Crystals of space group R3: elastic constant C33, lattice parameter a and transverse speed of sound

The table lists the elastic constant C33, lattice parameter a and transverse speed of sound of 16 crystals of space group R3, calculated with SevenNet-l3i5+D3(BJ) in SevenNet.

```
crystal        C33 (GPa)   a (Å)  transverse speed of sound (km/s)
HfTiZn2O6            247  5.2117                               3.2
ScGaIn2O6            229  5.3663                               3.3
Ga3SbO6              222  5.2671                               3.1
LaSc2AlO6            239  5.4501                               4.0
Na2NbBiO6            163  5.6179                               3.1
LaYScAlO6            219  5.6291                               3.5
Y2Al3GaIn2O12        228  5.3164                               3.7
LiNbAgSbO6           234  5.3768                               3.4
La3ScO6              117  5.9930                               2.7
Y2AlGa3In2O12        221  5.3635                               3.4
KLiNbSbO6            239  5.4900                               4.0
MgHf2CdO6            180  5.4364                               2.7
ZrTiZn2O6            236  5.2329                               3.4
LuAlGa2S6            128  6.2552                               2.4
LaY2ScO6             146  5.8070                               3.3
ScAl5N6              246  5.5235                               5.3
```

There is a general tendency for the elastic constant C33 to be higher in crystals where the transverse speed of sound is higher. An exception appears with Y2Al3GaIn2O12, whose transverse speed of sound of 3.7 km/s exceeds that of HfTiZn2O6 (3.2 km/s). Its elastic constant C33, 228 GPa, is nevertheless lower than that of HfTiZn2O6, 247 GPa. LaYScAlO6 and ScGaIn2O6 also go against the trend: LaYScAlO6 has the higher transverse speed of sound (3.5 km/s against 3.3 km/s), yet its elastic constant C33 is lower than that of ScGaIn2O6 (219 GPa against 229 GPa). At the two ends of the elastic constant C33 range are HfTiZn2O6, with 247 GPa, and La3ScO6, with 117 GPa.